**A look at density and volume per atom in crystals that contain magnesium**

For 11 crystals that contain magnesium, we calculated the density and volume per atom with PBE, using the unnamed code, and gathered the results in the table. Mean atomic masses need no calculations of this kind, since the formula fixes them.

```
crystal             density (g/cm³)  volume per atom (Å³)  mean atomic mass (u)
MgO2 (Pa-3)                    3.19                  9.78                 18.77
Mg2Be (P6/mmm)                 1.80                 17.67                 19.21
Mg3SiN (Pm-3m)                 1.64                 23.35                 23.00
KMg6Si (Amm2)                  1.71                 25.89                 26.63
Mg2Cl (P3_121)                 1.90                 24.51                 28.02
Mg2BeSeO2 (P4/mmm)             3.87                 12.05                 28.10
MgS (wurtzite)                 2.03                 23.10                 28.18
BaMg2B2 (I4/mmm)               3.77                 18.30                 41.51
MgCd2O3 (P-3m1)                6.71                 12.25                 49.52
Mg3PbAs (Pm-3m)                4.54                 25.97                 71.01
Mg5NiTe6 (P-3m1)               5.13                 25.49                 78.82
```

- There is a clear tendency here for a higher mean atomic mass to come with a higher density.
- The trend does not hold for KMg6Si and MgO2. With 26.63 u against 18.77 u, KMg6Si is the one whose mean atomic mass is higher, but its density is lower (1.71 g/cm³ against 3.19 g/cm³).
- Why is KMg6Si less dense than MgO2 when its atoms are heavier? The larger volume per atom, 25.89 Å³ against 9.78 Å³, explains it. Density is simply mean atomic mass divided by volume per atom, and here the volume wins.
- No crystal in the table exceeds the density of MgCd2O3, at 6.71 g/cm³, and none falls below that of Mg3SiN, at 1.64 g/cm³.
- Averaged over the 3 crystals that contain oxygen, the density is 4.59 g/cm³. Averaged over all the others, it is 2.81 g/cm³.